**Computed formation energy, net spin moment per atom and volume per atom in crystals that contain nickel**

Here I collect 18 crystals that contain nickel together with their formation energy, net spin moment per atom and volume per atom. All values come from my own PBE calculations in VASP.

```
crystal	formation energy (eV/atom)	net moment per atom (μB)	volume per atom (Å³)
Ni3Mo2Sn (P6_3/mmc)	0.04	0.09	13.78
MnCo2Ni (Pmma)	0.03	1.30	11.01
MnFeNi2 (I4/mmm)	0.00	1.84	11.79
Ti2Ni21C6 (Fm-3m)	-0.01	0.00	9.64
Co2NiPt (Cmmm)	-0.03	1.13	12.31
FeNi3Pd3Pt (P-4m2)	-0.04	0.80	13.45
Ni9PdPt2 (P4/mmm)	-0.04	0.61	12.17
MnInNi2 (Pm-3m)	-0.08	1.03	13.96
Y3Mn6NiC2 (P6_3/mmc)	-0.09	1.05	14.03
Fe3NiB4 (Cm)	-0.34	0.21	7.96
Ta6Ni6C (Fd-3m)	-0.36	0.00	13.49
FeCo2NiB4 (Pm)	-0.37	0.03	7.83
Zr2Ni21B6 (Fm-3m)	-0.38	0.00	10.20
VAl4Ni15 (P4/mmm)	-0.41	0.10	11.22
Lu2ScNi2 (P4/mbm)	-0.41	0.00	19.60
HfNi4Ge2 (P4_2/mnm)	-0.44	0.00	13.34
NbNiAsP (Pnma)	-0.57	0.00	14.78
Zr3MnNi2Si6 (Immm)	-0.73	0.00	14.45
```

Among the 5 crystals that contain manganese, the net spin moment per atom averages 1.04 μB. Among the others it averages 0.23 μB. If I compare two crystals from the table, the one with the higher formation energy more often than not has the larger net spin moment per atom. Compare Ni3Mo2Sn and Y3Mn6NiC2. The formation energy is 0.04 eV/atom for Ni3Mo2Sn and -0.09 eV/atom for Y3Mn6NiC2, the net spin moment per atom 0.09 μB and 1.05 μB. Here the crystal with the higher formation energy has the smaller net spin moment per atom, contrary to the trend. Likewise, Ti2Ni21C6 has a higher formation energy than Fe3NiB4, at -0.01 eV/atom compared with -0.34 eV/atom, while its net spin moment per atom, 0.00 μB, is smaller than that of Fe3NiB4, which is 0.21 μB.